# Band gap and transverse speed of sound, calculated for crystals that contain boron

This brief covers 6 crystals that contain boron. Their band gap and transverse speed of sound were calculated with r2SCAN, run in VASP.

\begin{tabular}{lrr}
\hline
crystal & band gap (eV) & transverse speed of sound (km/s) \\
\hline
BN (zinc blende) & 5.0 & 10.750 \\
BPO4 (I-4) & 8.3 & 4.856 \\
HfB2 (P6/mmm) & 0.0 & 4.747 \\
GaBAs2 (P-4m2) & 0.8 & 3.712 \\
AlB2Sb3 (Imm2) & 0.4 & 3.345 \\
YRh3B (Pm-3m) & 0.0 & 3.167 \\
\hline
\end{tabular}

Where the transverse speed of sound is higher, the band gap is mostly larger too. HfB2 and AlB2Sb3 run against this: HfB2 has the higher transverse speed of sound (4.747 km/s against 3.345 km/s), yet its band gap is smaller, 0.0 eV against 0.4 eV.